The table lists the maximum gap near the Fermi level and substitution energy of 6 indium-doped crystals, calculated with PBEsol in Quantum ESPRESSO.

```
crystal    crystal structure                                                               defect  max. gap near the Fermi level (eV)  substitution energy (eV)
HfSnO4                  Cmmm  In-doped, −0.8% biaxial strain in the (010) plane, cell of 24 atoms                                 2.7                     7.997
MgGa2O4                 Imma                                           In-doped, cell of 28 atoms                                 2.5                     1.169
ScTaPb2O6               Amm2                                           In-doped, cell of 40 atoms                                 1.1                     1.158
MgZn5O6                   Cm                                           In-doped, cell of 36 atoms                                 0.8                     0.729
SnPb4Se5                R-3m                                           In-doped, cell of 30 atoms                                 0.3                     0.438
CsGeBr3                  R3m                                           In-doped, cell of 35 atoms                                 0.4                    -0.121
```

The substitution energy is highest for In-doped HfSnO4 (7.997 eV) and lowest for In-doped CsGeBr3 (-0.121 eV). Crystals with a larger maximum gap near the Fermi level tend to have a higher substitution energy as well. Compared with In-doped SnPb4Se5, In-doped CsGeBr3 has a larger maximum gap near the Fermi level (0.4 eV against 0.3 eV) but a lower substitution energy (-0.121 eV against 0.438 eV), contrary to the trend.